We calculate the densities of states near the Fermi level of 8 crystals that contain silicon. We use optB88-vdW and run the calculations in VASP 6.6.1. The table below shows the results. PBEsol provides the relaxed structures. The calculations here start from them. The formula fixes the mean atomic mass. The calculations do not produce it.

```
crystal            DOS within 0.2 eV of the Fermi level (states/eV per atom)  mean atomic mass (u)
Si3C2 (Cm)                                                             0.119                 21.66
CoSi2 (fluorite)                                                       0.337                 38.37
NbSi2B (R3m)                                                           0.401                 39.97
Co3NiSi4 (R3)                                                          0.384                 43.48
TiNbV2Si4 (Pmmm)                                                       0.678                 44.37
TiTaSi4 (F222)                                                         0.258                 56.86
Mn2Ni4HgSi (R-3m)                                                      0.626                 71.67
Rh3Si2 (P-3m1)                                                         0.247                 72.98
```

The density of states near the Fermi level neither rises nor falls in any clear way with the mean atomic mass here. A similar mean atomic mass does not mean a similar density of states near the Fermi level. Mn2Ni4HgSi has 71.67 u and Rh3Si2 has 72.98 u, but the density of states near the Fermi level is 0.626 states/eV per atom for Mn2Ni4HgSi and 0.247 states/eV per atom for Rh3Si2. Si3C2 shows the lowest density of states near the Fermi level, 0.119 states/eV per atom. TiNbV2Si4 shows the highest, 0.678 states/eV per atom.